The table below lists the outward shift of the neighbours and maximum shift of a host atom of 11 point defects in crystals that contain iridium. All values were calculated with PBEsol using VASP 6.6.1.

| crystal | crystal structure | defect | mean outward shift of neighbours (Å) | max. shift of a host atom (Å) |
|---|---|---|---|---|
| IrSnO4 | I4_1md | Sn-on-Ir antisite, cell of 24 atoms | 0.047 | 0.064 |
| LaIrSi3 | I4mm | Ir-on-La antisite, cell of 25 atoms | −0.021 | 0.150 |
| IrO2 | P4_2/mnm | Ir vacancy, cell of 23 atoms | 0.093 | 0.131 |
| GaIr | CsCl type | Ga-on-Ir antisite, cell of 32 atoms | 0.036 | 0.036 |
| TiIrO4 | P-42_1m | Ir vacancy, cell of 23 atoms | 0.105 | 0.201 |
| YIr2 | cubic Laves | Ir-on-Y antisite, cell of 24 atoms | −0.065 | 0.195 |
| TiIrSi2 | P2_1/m | Ti-on-Si antisite (6-fold site), cell of 32 atoms | 0.083 | 0.135 |
| Ir3W | P6_3/mmc | Ir vacancy, cell of 23 atoms | −0.031 | 0.070 |
| Ir | hcp | Ir vacancy, cell of 35 atoms | −0.041 | 0.052 |
| PtIr | R-3m | Ir vacancy, cell of 31 atoms | −0.020 | 0.075 |
| IrSi | P2_13 | Si vacancy, cell of 31 atoms | −0.011 | 0.134 |

Among the crystals listed, the Ir vacancy in TiIrO4 has the largest outward shift of the neighbours, at 0.105 Å, whereas the smallest outward shift of the neighbours, −0.065 Å, belongs to the Ir-on-Y antisite in YIr2. No clear relation between the maximum shift of a host atom and the outward shift of the neighbours can be discerned in this table. A mean outward shift of the neighbours of 0.082 Å is obtained for the 3 crystals that contain oxygen, as compared with −0.009 Å for the others.